Mean nearest-neighbour distance, band gap and ionisation energy of films that contain selenium

Calculated mean nearest-neighbour distance, band gap and ionisation energy for 17 films that contain selenium (r2SCAN, VASP).

| crystal | crystal structure | film | mean nearest-neighbour distance (Å) | band gap (eV) | ionisation energy (eV) |
|---|---|---|---|---|---|
| PbSe(110) | rock salt | 8.6 Å | 2.86 | 1.394 | 4.820 |
| Zn5Te4Se(010) | Cm | 6.4 Å | 2.53 | 1.986 | 5.539 |
| MgSe(110) | zinc blende | 8.4 Å | 2.51 | 3.424 | 6.520 |
| ZnSe(10-10) | P6_3mc | 10.3 Å | 2.39 | 1.917 | 5.806 |
| Ca2TeSe(11-20) | R3m | 7.1 Å | 2.83 | 2.673 | 5.059 |
| MgPb2Te2Se(110) | I4mm | 12.6 Å | 2.86 | 0.922 | 4.616 |
| ZnCu2GeSe2S2(010) | Pmn2_1 | 13.2 Å | 2.29 | 0.922 | 5.023 |
| Ge2TeSe(010) | Cm | 4.0 Å | 2.59 | 1.058 | 5.088 |
| Cd3SeS2(110) | Cmc2_1 | 6.3 Å | 2.51 | 2.349 | 6.256 |
| Na2SeO4(010) | Fddd | 10.4 Å | 1.84 | 4.097 | 7.508 |
| Sr2SeS(110) | P4/mmm | 15.5 Å | 3.04 | 2.801 | 4.763 |
| CdSe(110) | – | 9 Å, Se at the surface | 2.61 | 1.784 | 6.041 |
| Mg3Se2S(11-20) | P3m1 | 6.2 Å | 2.45 | 3.280 | 6.145 |
| InCuSe2(110) | I-42d | 8.1 Å | 2.42 | 0.901 | 5.161 |
| Ge6TeSe5(010) | Cm | 17.8 Å | 2.55 | 0.771 | 4.974 |
| PtSnSe(001) | P2_13 | 6.4 Å | 2.53 | 0.844 | 5.441 |
| Zn2CdSeS2(11-20) | P3m1 | 5.9 Å | 2.35 | 2.446 | 6.114 |

On the whole, crystals with a higher ionisation energy have a smaller mean nearest-neighbour distance, though not without exception. Against the trend, CdSe(110) has a mean nearest-neighbour distance of 2.61 Å, larger than the 2.29 Å of ZnCu2GeSe2S2(010), even though its ionisation energy of 6.041 eV is higher than the 5.023 eV of ZnCu2GeSe2S2(010). Split by whether they contain tellurium: 5 crystals do, with a mean ionisation energy of 5.055 eV, and the rest average 5.800 eV. Of all entries, Na2SeO4(010) shows the highest ionisation energy (7.508 eV) and MgPb2Te2Se(110) the lowest (4.616 eV).